## Crystals that contain silver and their mean nearest-neighbour distance, density and density of states near the Fermi level

The numbers below are calculated, not measured. They give mean nearest-neighbour distance, density and density of states near the Fermi level for 12 crystals that contain silver, from PBE+D4 runs in CP2K. The mean atomic mass column comes straight from the formula, not from the calculations.

\begin{tabular}{lrrrr}
\hline
crystal & mean nearest-neighbour distance (Å) & mean atomic mass (u) & density (g/cm³) & DOS within 0.2 eV of the Fermi level (states/eV per atom) \\
\hline
LiAgH3 (R3c) & 1.897 & 24 & 4.2 & 0.093 \\
LiAgF3 (R3c) & 1.995 & 34 & 4.5 & 0.559 \\
Al4Ag (I4/mmm) & 2.811 & 43 & 4.5 & 0.322 \\
LiAgCl3 (R3c) & 2.512 & 44 & 3.5 & 0.572 \\
Cs2NaAgF6 (Fm-3m) & 2.366 & 51 & 4.7 & 0.949 \\
Cs2KAgF6 (Fm-3m) & 2.402 & 53 & 4.3 & 1.049 \\
Al2CuAg (Pmm2) & 2.648 & 56 & 6.4 & 0.239 \\
AlAg (C2/m) & 2.750 & 67 & 6.8 & 0.359 \\
ZnAg (R-3m) & 2.766 & 87 & 9.2 & 0.268 \\
SrAg4SbAs (R3m) & 2.821 & 102 & 7.8 & 0.145 \\
CdAg2 (I4/mmm) & 2.855 & 109 & 10.1 & 0.271 \\
AgAu2 (P6\_3/mmc) & 2.720 & 167 & 15.9 & 0.255 \\
\hline
\end{tabular}

If you sort by mean nearest-neighbour distance, the mean atomic mass mostly rises along with it. A larger mean nearest-neighbour distance tends to mean a higher mean atomic mass. It doesn't hold for every pair. Al4Ag has a mean nearest-neighbour distance of 2.811 Å and Al2CuAg one of 2.648 Å. Still, the mean atomic mass of Al4Ag (43 u) is lower than that of Al2CuAg (56 u).